With PBE in the unnamed plane-wave code, the elastic constant C12 and minimum optical phonon frequency were calculated for 11 crystals of space group P4/mmm, and the table collects the results.

| crystal | C12 (GPa) | min. optical phonon at Γ (cm⁻¹) |
|---|---|---|
| TiAlC2 | 153.04 | 216 |
| NbRuPb2O6 | 124.28 | -67 |
| Ti2MnCo | 105.78 | 145 |
| InPt5Pb | 138.12 | 59 |
| TiAlIr2 | 178.79 | 90 |
| Cd2AgCCl | 56.16 | -72 |
| K2CaIN | 4.38 | -71 |
| Li2MgSn | -2.94 | 117 |
| KScTi2O6 | 125.06 | -264 |
| BaSnSeO2 | 82.38 | -121 |
| CaHfAl2O6 | 122.21 | -209 |

In the table, the highest minimum optical phonon frequency belongs to TiAlC2 (216 cm⁻¹) and the lowest minimum optical phonon frequency to KScTi2O6 (-264 cm⁻¹). Across these crystals, the elastic constant C12 gives no clear indication of the minimum optical phonon frequency. Among the crystals, 4 contain oxygen. Their mean minimum optical phonon frequency is -165 cm⁻¹, that of the others 69 cm⁻¹. Nearly equal in elastic constant C12 (124.28 GPa and 125.06 GPa), NbRuPb2O6 and KScTi2O6 differ clearly in minimum optical phonon frequency (-67 cm⁻¹ and -264 cm⁻¹). In the table below, negative frequencies denote imaginary modes, which show that the structure is not stable in this form.